The following table contains calculated formation energy, elastic constant C33, elastic constant C44 and shear modulus for 16 crystals that contain indium. The calculations used SevenNet-0 as implemented in SevenNet.

| crystal | structure | formation energy (eV/atom) | C33 (GPa) | C44 (GPa) | shear modulus (GPa) |
|---|---|---|---|---|---|
| AlInCo2Cu2 | P3m1 | 0.1530 | 212.23 | 45.9 | 41.30 |
| In2Ni3Ag | I4mm | 0.0180 | 145.63 | 13.9 | 20.12 |
| InAg2Au | P3m1 | -0.0005 | 128.00 | 14.6 | 9.00 |
| InAg2Au | P4/mmm | -0.1065 | 101.05 | 8.8 | 9.74 |
| AlIn4As5 | I-4 | -0.2848 | 66.95 | 22.5 | 19.57 |
| In2TeS | R-3m | -0.3443 | 62.85 | 10.9 | 5.23 |
| CaIn2SbP | P6_3mc | -0.4821 | 54.03 | 11.6 | 13.81 |
| Zn2InAgSe4 | I-42m | -0.5610 | 60.41 | 18.3 | 14.05 |
| Sc2InBiN4 | P4/mmm | -0.5828 | 318.56 | 66.1 | 81.21 |
| ScGa2InN4 | P-42m | -0.6068 | 206.77 | 80.5 | 59.82 |
| TiNbInC | P6_3mc | -0.6228 | 215.78 | 45.7 | 47.71 |
| Sc2GaInN4 | P4/mmm | -0.9314 | 340.22 | 106.2 | 106.90 |
| Sc2AlInN4 | P4/mmm | -1.1055 | 328.09 | 117.6 | 112.75 |
| AlInO3 | R3m | -2.2973 | 283.92 | 91.4 | 76.85 |
| TaInSi2O8 | I-4m2 | -2.4907 | 417.13 | 66.7 | 81.91 |
| La2ScInO6 | R3 | -3.0460 | 120.59 | 52.4 | 52.58 |

The elastic constant C33 is highest for TaInSi2O8, at 417.13 GPa, and lowest for CaIn2SbP, at 54.03 GPa. The table shows a tendency for the elastic constant C33 to rise with the shear modulus. Although AlIn4As5 has a higher shear modulus than InAg2Au (P3m1) (19.57 GPa and 9.00 GPa), its elastic constant C33 of 66.95 GPa is lower than the 128.00 GPa of InAg2Au (P3m1). In addition, CaIn2SbP has a higher shear modulus than In2TeS (13.81 GPa and 5.23 GPa, respectively) but a lower elastic constant C33 (54.03 GPa and 62.85 GPa, respectively), which constitutes a further exception. Among the crystals, the 4 that contain nitrogen average 298.41 GPa in elastic constant C33, against 155.71 GPa for the remainder.